Crystals that contain chlorine: longitudinal speed of sound and mean nearest-neighbour distance

The table below lists the longitudinal speed of sound and mean nearest-neighbour distance of 8 crystals that contain chlorine, all calculated with LDA in CP2K.

| crystal | structure | longitudinal speed of sound (km/s) | mean nearest-neighbour distance (Å) |
|---|---|---|---|
| Ca2BiCl | P3m1 | 3.32 | 2.85 |
| CsRbAgSbCl6 | F-43m | 3.74 | 2.80 |
| CdCl2 | Pnnm | 3.81 | 2.59 |
| CsCdCl3 | cubic perovskite | 3.94 | 2.79 |
| CaCl2 | Pnnm | 4.48 | 2.69 |
| Ca3SbCl3 | Pm-3m | 4.97 | 2.91 |
| Ca3AsCl3 | Pm-3m | 5.51 | 2.81 |
| Ca3PCl3 | Pm-3m | 6.04 | 2.78 |

For this set of crystals there is no obvious connection between the longitudinal speed of sound and the mean nearest-neighbour distance. In Ca3PCl3 2.78 Å, Ca3AsCl3 2.81 Å, Ca3SbCl3 2.91 Å a single element steps down its group while the rest stays the same. The mean nearest-neighbour distance rises steadily along this series. Sorted from the largest mean nearest-neighbour distance to the smallest mean nearest-neighbour distance, the list starts with Ca3SbCl3 at 2.91 Å and ends with CdCl2 at 2.59 Å.